## Calculated density of states near the Fermi level and Fermi velocity of crystals of three elements

GPAW 26.7.0 calculations with r2SCAN+D3(BJ) supplied the density of states near the Fermi level and Fermi velocity of the 11 crystals of three elements tabulated below. The geometries used here come from an earlier relaxation with PBEsol. Only the formula is needed for the mean atomic mass, which is therefore not a result of the calculations.

```
crystal     structure  DOS within 0.2 eV of the Fermi level (states/eV per atom)  mean atomic mass (u)  mean Fermi velocity (×10⁵ m/s)
LiMgSn   half-Heusler                                                        0.4                    50                             8.8
AlSbP2          P-4m2                                                        0.3                    53                             5.3
Li2AgSn         F-43m                                                        0.3                    60                            10.6
CuAgN           P-6m2                                                        0.4                    62                             5.5
LiInSe         P4/mmm                                                        0.3                    67                             7.2
AlCuSn           I4mm                                                        0.4                    70                            12.3
Li2AuSn         F-43m                                                        0.2                    82                            11.0
GaCuSn           I4mm                                                        0.4                    84                            12.2
AlGaAu   half-Heusler                                                        0.3                    98                            12.1
InCuSn           I4mm                                                        0.4                    99                            11.5
Zn2HgSn         F-43m                                                        0.4                   113                            11.8
```

Of the crystals listed, AlCuSn has the highest Fermi velocity, 12.3 ×10⁵ m/s, and AlSbP2 the lowest, 5.3 ×10⁵ m/s. In most cases, a crystal whose mean atomic mass is higher also has a higher Fermi velocity. Against the trend, InCuSn combines a higher mean atomic mass than AlCuSn (99 u versus 70 u) with a lower Fermi velocity (11.5 ×10⁵ m/s versus 12.3 ×10⁵ m/s). With each step down the group, the Fermi velocity decreases: AlCuSn 12.3 ×10⁵ m/s, GaCuSn 12.2 ×10⁵ m/s, InCuSn 11.5 ×10⁵ m/s.